This entry covers 10 crystals that contain iridium. Their density and volume per atom come from PBEsol calculations run in VASP. The mean atomic mass needs no calculation, since the formula alone fixes it.

```
crystal             mean atomic mass (u)  density (g/cm³)  volume per atom (Å³)
IrW (Cmmm)                         188.0            20.93                 14.92
IrSbSe (Pca2_1)                    131.0            11.02                 19.73
Ta2Co5Ir (Amm2)                    106.1            14.49                 12.16
NiPdPt2Ir4Si8 (Cm)                  96.8            11.37                 14.14
Cu3Ir (I4/mmm)                      95.7            13.06                 12.17
Al2Cd4CuIr (R3m)                    94.9             8.26                 19.08
ZrHf2IrSi4 (Pm)                     94.1             9.78                 15.98
LiGa2Ir (Heusler)                   84.7            10.33                 13.61
Cs3RbCuIrC4 (P3m1)                  78.8             4.79                 27.34
Ba2IrBiO6 (Fm-3m)                   77.2             8.45                 15.17
```

In general, where the density is higher, the mean atomic mass is higher too, with some exceptions. Cu3Ir and IrSbSe go against this: Cu3Ir has a density of 13.06 g/cm³ and IrSbSe one of 11.02 g/cm³, but the mean atomic mass is 95.7 u for Cu3Ir and 131.0 u for IrSbSe, so that of Cu3Ir is lower. Although the atoms in IrSbSe weigh more on average than those in Cu3Ir, IrSbSe has the lower density. Each atom in IrSbSe occupies 19.73 Å³, compared with 12.17 Å³ in Cu3Ir, and because density is mean atomic mass divided by volume per atom, the larger volume decides the matter. The highest density belongs to IrW, and the lowest to Cs3RbCuIrC4.